### Data brief on crystals of space group Cm: formation energy and volume per atom

For 9 crystals of space group Cm, I give the formation energy and volume per atom below. These are calculated values, obtained with PBEsol as implemented in VASP.

\begin{tabular}{lrr}
\hline
crystal & formation energy (eV/atom) & volume per atom (Å³) \\
\hline
In6Sb5As & -0.08 & 33.549 \\
Hg5Te4Se & -0.15 & 33.414 \\
Si3Sn3Pb4 & 0.26 & 31.680 \\
AlIn4SbAs5P & -0.10 & 27.435 \\
Zn5CdTeSeS4 & -0.67 & 21.895 \\
GaAlP2 & -0.49 & 20.288 \\
Rb2BrClO6 & -0.81 & 17.486 \\
TaNbSi2Ge2 & -0.42 & 15.185 \\
Al3NiRu3 & -0.43 & 12.970 \\
\hline
\end{tabular}

Crystals with a larger volume per atom mostly have a higher formation energy as well, though not in every case. Zn5CdTeSeS4 and TaNbSi2Ge2 do not fit the tendency. With 21.895 Å³ against 15.185 Å³, Zn5CdTeSeS4 has the larger volume per atom, while its formation energy of −0.67 eV/atom is lower than the −0.42 eV/atom of TaNbSi2Ge2.